## Computed band gaps for crystals of space group Cmmm that contain oxygen

For this table we took 11 crystals of space group Cmmm that contain oxygen and ran HSEsol calculations in the unnamed plane-wave code to get their band gaps. The structures we used had already been relaxed with PBE, a different method from the one used here. Unlike the other columns, the mean atomic mass needed no calculation, since the formula fixed it.

| crystal | band gap (eV) | mean atomic mass (u) |
|---|---|---|
| NaLaZr2O6 | 4.005 | 44 |
| ZrGeO4 | 2.838 | 38 |
| Re2SO9 | 0.000 | 46 |
| Si2SnCO8 | 3.609 | 26 |
| NbRuO4 | 0.000 | 43 |
| NaLaTi2O6 | 3.028 | 35 |
| W2TeO9 | 1.659 | 53 |
| Ba3Ru2SnO9 | 0.000 | 58 |
| Ti3WO8 | 0.000 | 38 |
| Ba3Ti2SnO9 | 3.709 | 51 |
| HfGeO4 | 3.103 | 53 |

We looked for a link between band gap and mean atomic mass and, for these crystals, did not find a clear one.